**Results for point defects in crystals that contain oxygen: maximum atomic spin moment and maximum gap near the Fermi level**

Below are the maximum atomic spin moment and maximum gap near the Fermi level of 11 point defects in crystals that contain oxygen. None of these values is measured: each was calculated with PBEsol, using GPAW 26.7.0.

```
crystal    crystal structure                             defect  max. spin moment of an atom (μB)  max. gap near the Fermi level (eV)
YTaO4                   P2/c         As-doped, cell of 24 atoms                              0.24                                1.18
NaNO2                   Imm2         Zr-doped, cell of 32 atoms                              0.22                                1.48
LaTaO4                Cmc2_1                            6.25% P                              0.24                                1.57
TiGeO3                     –                    16.7% Sb, sheet                              0.12                                1.63
MgZnO2                  P3m1       Zn vacancy, cell of 35 atoms                              0.17                                1.95
Ta3NbO10                Amm2  Nb interstitial, cell of 29 atoms                              0.50                                2.10
GeO2                P4_12_12   F interstitial, cell of 25 atoms                              0.37                                2.57
K3NaCr2O8              P-3m1                           4.17% Br                              0.79                                2.63
Al2O3                   R-3c          P-doped, cell of 40 atoms                              0.28                                2.70
AlBO3                   R-3c         Ge-doped, cell of 40 atoms                              0.26                                3.45
LuH3O3                  P6_3         Ti-doped, cell of 28 atoms                              0.79                                3.62
```

As the maximum atomic spin moment becomes larger, the maximum gap near the Fermi level mostly becomes larger too, with some exceptions. As-doped YTaO4 and TiGeO3 with 16.7% Sb go against this tendency. The maximum atomic spin moment is larger for As-doped YTaO4 (0.24 μB) than for TiGeO3 with 16.7% Sb (0.12 μB), whereas the maximum gap near the Fermi level of As-doped YTaO4, 1.18 eV, is smaller than that of TiGeO3 with 16.7% Sb, 1.63 eV. Another pair that breaks the pattern is the Nb interstitial in Ta3NbO10 and Ge-doped AlBO3. Although the Nb interstitial in Ta3NbO10 has the larger maximum atomic spin moment, at 0.50 μB compared with 0.26 μB, its maximum gap near the Fermi level of 2.10 eV is smaller than that of Ge-doped AlBO3, which is 3.45 eV.